Crystals of space group P-3m1 that contain sulfur: effective hole mass, effective electron mass and density

We run rev-vdW-DF2 calculations in CP2K 2026.2 on 7 crystals of space group P-3m1 that contain sulfur and collect their effective hole mass, effective electron mass and density in the table below.

| crystal | hole mass (mₑ) | electron mass (mₑ) | density (g/cm³) |
|---|---|---|---|
| PtSnS4 | 1.530 | 0.41 | 5.9 |
| Pd3P2S8 | 1.250 | 1.00 | 3.6 |
| ZrSn2S6 | 0.768 | 0.58 | 4.2 |
| HfSnS4 | 0.751 | 0.45 | 5.2 |
| ZrHf2S6 | 0.649 | 0.60 | 5.5 |
| Hf2Se3S | 0.267 | 0.43 | 7.1 |
| MgPb2SeS2 | 0.227 | 0.26 | 6.4 |

Hf2Se3S has the highest density in the table, 7.1 g/cm³, and Pd3P2S8 has the lowest, 3.6 g/cm³. If we compare any two crystals, the one with the larger effective electron mass most often has the lower density. Not every pair follows it. ZrHf2S6 has an effective electron mass of 0.60 mₑ and ZrSn2S6 one of 0.58 mₑ, but the density of ZrHf2S6 is 5.5 g/cm³, which is higher than the 4.2 g/cm³ of ZrSn2S6.